The table lists the Young's modulus, transverse speed of sound and Poisson's ratio of 15 crystals that contain nitrogen, which we calculate with PET-OMAD-S in UPET 0.3.1.

```
crystal              Young's modulus (GPa)  transverse speed of sound (km/s)  Poisson's ratio
Sr5CaBi2N2 (I4/mmm)                  98.35                               2.7             0.16
TaVN (P3m1)                         251.77                               2.9             0.33
Sr6BiPN2 (Fm-3m)                     97.77                               2.9             0.13
CaMg2C3N6 (C2/m)                     77.24                               3.4             0.35
InN (rock salt)                     250.96                               3.4             0.26
SiGeSn2N4 (Pmc2_1)                  196.83                               3.6             0.24
SiGeSnN4 (Cc)                       191.31                               3.6             0.32
Zr3HfAlN3 (P-6m2)                   275.74                               3.8             0.24
ZrNb2MoN4 (P-6m2)                   380.73                               4.2             0.28
LuTiN2 (P4/mmm)                     414.74                               4.3             0.16
ZrHfAlN3 (I4mm)                     401.67                               4.3             0.22
Sc2AlGaB2N6 (Cm)                    194.93                               4.3             0.30
TiNbCN (P3m1)                       345.18                               4.4             0.28
Sc2AlInN4 (P2/m)                    303.36                               4.7             0.26
Sc4SN3 (Pm-3m)                      318.56                               5.7             0.18
```

The table places Sc4SN3 at the top in transverse speed of sound, with 5.7 km/s, and Sr5CaBi2N2 at the bottom, with 2.7 km/s. A higher transverse speed of sound tends to go with a higher Young's modulus in this set. One exception involves SiGeSnN4 and TaVN. The transverse speed of sound of SiGeSnN4 is higher (3.6 km/s against 2.9 km/s), but its Young's modulus is lower (191.31 GPa against 251.77 GPa). The tendency also fails for Sc4SN3 and LuTiN2. Here Sc4SN3 reaches 5.7 km/s in transverse speed of sound against 4.3 km/s for LuTiN2, so its transverse speed of sound is higher, yet its Young's modulus is lower, with 318.56 GPa against 414.74 GPa. The 3 crystals that contain scandium have a mean transverse speed of sound of 4.9 km/s, the others one of 3.6 km/s.